# Computed product of resistivity and mean free path and volume per atom for crystals of space group Immm

This table gives calculated values, not measured ones: the product of resistivity and mean free path and volume per atom of 8 crystals of space group Immm, obtained with PBE in VASP.

| crystal | resistivity × mean free path (×10⁻¹⁶ Ω m²) | volume per atom (Å³) |
|---|---|---|
| Y3SbAs2 | 57.7 | 26.415 |
| Y2ScSb3 | 51.0 | 28.452 |
| Hf3C2N | 13.6 | 12.260 |
| Mg3Ag | 12.6 | 20.397 |
| Sn3Sb2As | 10.4 | 27.933 |
| ScTi2N3 | 8.9 | 10.148 |
| AlRu3 | 7.8 | 13.759 |
| TaNbB4 | 6.5 | 9.252 |

The largest product of resistivity and mean free path belongs to Y3SbAs2 (57.7 ×10⁻¹⁶ Ω m²), the smallest to TaNbB4 (6.5 ×10⁻¹⁶ Ω m²). Ranking the crystals by product of resistivity and mean free path and by volume per atom gives broadly similar orders, with a larger product of resistivity and mean free path usually meaning a larger volume per atom. The tendency does not hold between Hf3C2N and Sn3Sb2As: the product of resistivity and mean free path is 13.6 ×10⁻¹⁶ Ω m² for Hf3C2N and 10.4 ×10⁻¹⁶ Ω m² for Sn3Sb2As, but the volume per atom is 12.260 Å³ for Hf3C2N and 27.933 Å³ for Sn3Sb2As, so Hf3C2N has the smaller volume per atom.